The table lists the minimum direct gaps of 11 crystals that contain arsenic. The values were calculated with r2SCAN in VASP. The geometries come from an earlier relaxation with PBEsol. The mean atomic mass was not computed in the calculations. It is derived from the formula. The calculations say nothing about whether every crystal here can be made. Some have so far been described only on paper.

| crystal | structure | minimum direct gap (eV) | mean atomic mass (u) |
|---|---|---|---|
| Li6SbAs | R-3m | 1.977 | 29.8 |
| VCdAsO6 | P-1 | 1.767 | 37.1 |
| CaMnAsF | P4/nmm | 1.131 | 47.2 |
| Na4Mn4As3P | P4mm | 1.019 | 47.3 |
| Al3InAs3N | Cm | 0.940 | 54.3 |
| Al2InAs3 | P3m1 | 1.390 | 65.6 |
| Ga5SbAs2P2 | Imm2 | 0.874 | 68.2 |
| FeAs2 | Pnnm | 0.700 | 68.6 |
| AlGaInAs3 | P3m1 | 0.633 | 72.7 |
| AlIn3As2P2 | Pm | 1.020 | 72.9 |
| As2Te2S | Cm | 0.431 | 87.4 |

Li6SbAs has the largest minimum direct gap in the table (1.977 eV). The smallest belongs to As2Te2S (0.431 eV). The table shows a tendency. The higher the mean atomic mass, the smaller the minimum direct gap, in most cases. AlIn3As2P2 and Ga5SbAs2P2 are an exception. AlIn3As2P2 has the higher mean atomic mass (72.9 u against 68.2 u). Yet its minimum direct gap is larger, at 1.020 eV against 0.874 eV.